### Survey of crystals of two elements with respect to mean nearest-neighbour distance, net spin moment per atom and Fermi velocity

Calculations with AM05 in Quantum ESPRESSO were carried out for 6 crystals of two elements. The table gives the resulting mean nearest-neighbour distance, net spin moment per atom and Fermi velocity.

```
crystal    structure  mean nearest-neighbour distance (Å)  net moment per atom (μB)  mean Fermi velocity (×10⁵ m/s)
NiO      zinc blende                                 1.91                     0.884                            2.68
FeRh       CsCl type                                 2.57                     2.114                            3.10
NiPd         WC type                                 2.59                     0.546                            2.20
FePd3     Cu3Au type                                 2.71                     1.092                            2.78
FePt3     Cu3Au type                                 2.72                     1.070                            3.18
MnTe       NiAs type                                 2.79                     0.000                            3.37
```

The largest mean nearest-neighbour distance in the table belongs to MnTe (2.79 Å), the smallest to NiO (1.91 Å). In general, the mean nearest-neighbour distance is larger where the Fermi velocity is higher, with some exceptions. The tendency does not hold for NiO and NiPd: with 2.68 ×10⁵ m/s the Fermi velocity of NiO is higher than the 2.20 ×10⁵ m/s of NiPd, while the mean nearest-neighbour distance of NiO, 1.91 Å, is smaller than that of NiPd, 2.59 Å.